# Computed band gap and electron affinity of selected sheets that contain germanium

This entry collects calculated values of the band gap and electron affinity for 6 sheets that contain germanium. All calculations were carried out in GPAW at the LDA level. The structural parameters on which these values rest were obtained in an earlier relaxation with r2SCAN+D3(BJ).

```
crystal	form	band gap (eV)	electron affinity (eV)
GeSn2Se6	2 layers	0.3	5.6
GeAs	2 layers	0.8	4.3
CdGeBr6	single layer	1.4	5.4
CrGeTe3	2 layers	0.3	4.9
GeSnSe4	single layer	0.2	5.6
Ge3As2P	single layer	1.5	4.1
```

For most pairs of crystals in the table, the one with the larger band gap has the smaller electron affinity. CdGeBr6 and GeAs illustrate that the relation is not strict: CdGeBr6 has the larger band gap of the two (1.4 eV against 0.8 eV), yet the larger electron affinity (5.4 eV against 4.3 eV).